Calculated values (PET-OMat-S, UPET) of the surface energy and mean nearest-neighbour distance are tabulated for 6 films that contain titanium.

| crystal | crystal structure | film | surface energy (J/m²) | mean nearest-neighbour distance (Å) |
|---|---|---|---|---|
| ZrHfTi2O8(100) | I-4m2 | 3.4 Å | 0.8 | 1.8731 |
| Ti2CrN3(001) | Immm | 8.8 Å | 2.4 | 2.0323 |
| TiCrC2(11-20) | R-3m | 8.8 Å | 2.5 | 1.9824 |
| HfTi2(010) | C2/m | 9.2 Å | 1.7 | 2.7959 |
| TiSi(010) | Pnma | 5.5 Å | 1.9 | 2.4629 |
| Ti2CoNiSi2(100) | Pmn2_1 | 7.3 Å | 2.4 | 2.3390 |

Mean nearest-neighbour distance: maximum for HfTi2(010) (2.7959 Å), minimum for ZrHfTi2O8(100) (1.8731 Å). No clear relation between the surface energy and the mean nearest-neighbour distance is seen in this table.